### Computed work function, mean nearest-neighbour distance and density of states near the Fermi level across films that contain molybdenum

I run LDA calculations in VASP for 7 films that contain molybdenum, and the table shows the resulting work function, mean nearest-neighbour distance and density of states near the Fermi level.

```
crystal	crystal structure	film	work function (eV)	mean nearest-neighbour distance (Å)	DOS within 0.2 eV of the Fermi level (states/eV per atom)
Li3AlMo2O6(100)	C2/m	9.0 Å	4.356	1.9192	0.3
MoSi2(001)	–	8 Å, Si at the surface	4.613	2.5142	0.5
MoSiGe(001)	–	8 Å, Ge at the surface	4.665	2.5869	0.6
TiTaNbMo3(010)	Cmm2	4.5 Å	4.778	2.5623	1.1
IrMo(11-20)	WC type	5.5 Å	4.809	2.5785	1.1
VWMo(001)	–	13 Å, Mo at the surface	4.818	2.5383	0.7
MoSiAs(001)	–	8 Å, As at the surface	4.927	2.6015	0.7
```

- On the whole, the work function rises with the mean nearest-neighbour distance: where the mean nearest-neighbour distance is larger, the work function tends to be larger too.
- Compare MoSiGe(001) with VWMo(001). The mean nearest-neighbour distance is 2.5869 Å for MoSiGe(001) and 2.5383 Å for VWMo(001). The work function is 4.665 eV and 4.818 eV. So MoSiGe(001) has the larger mean nearest-neighbour distance and yet the smaller work function.
- Li3AlMo2O6(100) has the smallest mean nearest-neighbour distance, 1.9192 Å, and MoSiAs(001) the largest, 2.6015 Å.